Here we collect 14 point defects in crystals that contain aluminium together with their maximum atomic spin moment and substitution energy. Every value was calculated with PBEsol, using the unnamed plane-wave code.

```
crystal	crystal structure	defect	max. spin moment of an atom (μB)	substitution energy (eV)
MnAlFeAu	F-43m	Co-doped, cell of 32 atoms	3.02	-0.6
Mn3Al10	P6_3/mmc	Fe-doped, cell of 26 atoms	1.10	-0.2
TaAlCo2	Heusler	Ir-doped, cell of 32 atoms	1.04	-0.2
Al2Fe6C	P4/mmm	Mn-doped, cell of 36 atoms	2.21	0.0
NbAlCo2	Heusler	Ga-doped, cell of 32 atoms	1.02	0.3
AlFeCo2	Heusler	Zn-doped, cell of 32 atoms	2.73	1.1
AlCu3Pt4	I4/mmm	Co-doped, cell of 32 atoms	1.50	1.2
TiAlCu2	Heusler	V-doped, cell of 32 atoms	0.97	1.2
Al2NiO4	spinel	Zn-doped, cell of 56 atoms	1.57	4.3
ZnAl2O4	spinel	As-doped, cell of 28 atoms	0.27	4.7
AlGaO3	R-3	Hg-doped, cell of 40 atoms	0.18	6.3
ScAl2N3	P6_3mc	Hg-doped, cell of 36 atoms	0.18	6.7
Al3GaO6	Cm	P-doped, cell of 30 atoms	0.27	6.9
TiAl2O5	Cmcm	Cd-doped, cell of 48 atoms	0.18	7.6
```

In most of the table, the substitution energy falls as the maximum atomic spin moment rises, so that a larger maximum atomic spin moment tends to come with a lower substitution energy. One exception: Zn-doped Al2NiO4 has a larger maximum atomic spin moment than Ga-doped NbAlCo2 (1.57 μB against 1.02 μB), while its substitution energy is higher (4.3 eV against 0.3 eV). If we take the 5 crystals that contain oxygen, their substitution energy averages 6.0 eV. For the rest of the table the average is 1.1 eV. Of all the crystals in the table, Cd-doped TiAl2O5 has the highest substitution energy, 7.6 eV, and Co-doped MnAlFeAu the lowest, -0.6 eV.